# Table of change in volume per atom and distance to the site's neighbours for zirconium-doped crystals that contain carbon

This table gives change in volume per atom and distance to the site's neighbours for 6 zirconium-doped crystals that contain carbon. Calculations done in tblite 0.8.0 at the GFN1-xTB level.

| crystal | crystal structure | defect | change in volume (%) | mean distance to neighbours (Å) |
|---|---|---|---|---|
| Ti2CN | P4/mmm | Zr-doped, cell of 32 atoms | 0.724 | 2.200 |
| HfTi3CN3 | R3m | Zr-doped, cell of 32 atoms | -0.141 | 2.145 |
| TiC | rock salt | Zr-doped, cell of 32 atoms | 0.923 | 2.241 |
| VC | rock salt | Zr-doped, cell of 32 atoms | 1.492 | 2.205 |
| Ti3CN2 | P-3m1 | Zr-doped, cell of 24 atoms | 0.016 | 2.141 |
| Ti4C3N | Pm-3m | Zr-doped, cell of 32 atoms | 0.659 | 2.216 |

Where the change in volume per atom is larger, the distance to the site's neighbours is mostly larger as well. Zr-doped Ti2CN is an exception with respect to Zr-doped Ti4C3N. Its change in volume per atom is larger (0.724 % against 0.659 %), but its distance to the site's neighbours is smaller (2.200 Å against 2.216 Å).